Crystals with the Heusler structure: lattice parameter a, Poisson's ratio and elastic constant C44

We calculated the lattice parameter a, Poisson's ratio and elastic constant C44 of 13 crystals with the Heusler structure with EAM, using LAMMPS 22 Jul 2025. The results are shown in the table below. The column with the mean atomic mass is different from the others, because it depends only on the formula and not on any calculation.

| crystal | mean atomic mass (u) | a (Å) | Poisson's ratio | C44 (GPa) |
|---|---|---|---|---|
| Ta2CoMo | 129.20 | 6.3260 | 0.37 | 85.8 |
| TiCu2Ag | 70.71 | 6.2020 | 0.39 | 69.4 |
| TaWMo2 | 139.17 | 6.3848 | 0.31 | 115.5 |
| TiTaMo2 | 105.18 | 6.4150 | 0.31 | 100.6 |
| TaFe2W | 119.12 | 6.0270 | 0.34 | 111.2 |
| AlFeCo2 | 50.17 | 5.7935 | 0.33 | 99.0 |
| Fe2CoNi | 57.33 | 5.6797 | 0.34 | 116.2 |
| TiTaCu2 | 88.98 | 6.1379 | 0.38 | 92.6 |
| FeCoPd2 | 81.90 | 5.9404 | 0.42 | 89.9 |
| AlNi2W | 82.05 | 6.0311 | 0.36 | 78.0 |
| Ta2CoW | 151.17 | 6.3444 | 0.36 | 91.6 |
| FeNi2Pt | 92.08 | 5.6895 | 0.37 | 114.0 |
| TiTaFe2 | 85.13 | 6.0432 | 0.35 | 92.9 |

There is a tendency in the table: where the elastic constant C44 is higher, the Poisson's ratio is usually lower. It is a tendency, not a strict law, so some crystals may not follow it. One exception is given by TiTaCu2 and AlNi2W, with values of elastic constant C44 of 92.6 GPa and 78.0 GPa and values of Poisson's ratio of 0.38 and 0.36. Here the crystal with the higher elastic constant C44, TiTaCu2, has the higher Poisson's ratio. We find another exception in FeNi2Pt and TiTaFe2. Although the elastic constant C44 is higher for FeNi2Pt (114.0 GPa) than for TiTaFe2 (92.9 GPa), the Poisson's ratio of FeNi2Pt, 0.37, is higher than that of TiTaFe2, which is 0.35. The 3 crystals that contain molybdenum have a mean Poisson's ratio of 0.33, while the rest have a mean of 0.36.